Below are calculated values for 11 crystals of four elements. The table gives the net spin moments per atom, computed with TPSS in VASP 6.6.1. These calculations start from structures relaxed with a different method, PBE. The mean atomic mass is not a result of the calculations. It follows from the formula.

```
crystal             mean atomic mass (u)  net moment per atom (μB)
LaFe2BiO6 (R3)                     55.56                      0.00
LaIrPb2O6 (R-3)                    84.15                      0.00
Ti3Co3Si2Ge (P-6)                  49.91                      0.07
La2AlRuO6 (P4/mmm)                 50.19                      0.10
NbRuPb2O6 (P4/mmm)                 70.44                      0.11
Fe2CoNiB4 (Pm)                     34.07                      0.18
La2AlFeO6 (P4/mmm)                 45.66                      0.23
BaSr2Ru3O9 (Cmmm)                  50.65                      0.40
MnFe2CoB4 (Pm)                     33.60                      0.56
LaYFe2O6 (P4/mmm)                  43.55                      0.57
Mn2GaFeC (P4/mmm)                  49.49                      0.91
```

In general, a higher mean atomic mass goes with a smaller net spin moment per atom. Mn2GaFeC and Fe2CoNiB4 break the tendency. With 49.49 u, Mn2GaFeC has a higher mean atomic mass than Fe2CoNiB4, which has 34.07 u. Yet the net spin moment per atom of Mn2GaFeC, 0.91 μB, is larger than that of Fe2CoNiB4, 0.18 μB. The mean atomic mass of Ti3Co3Si2Ge is 49.91 u, close to the 49.49 u of Mn2GaFeC. The net spin moment per atom, however, is 0.07 μB for Ti3Co3Si2Ge and 0.91 μB for Mn2GaFeC.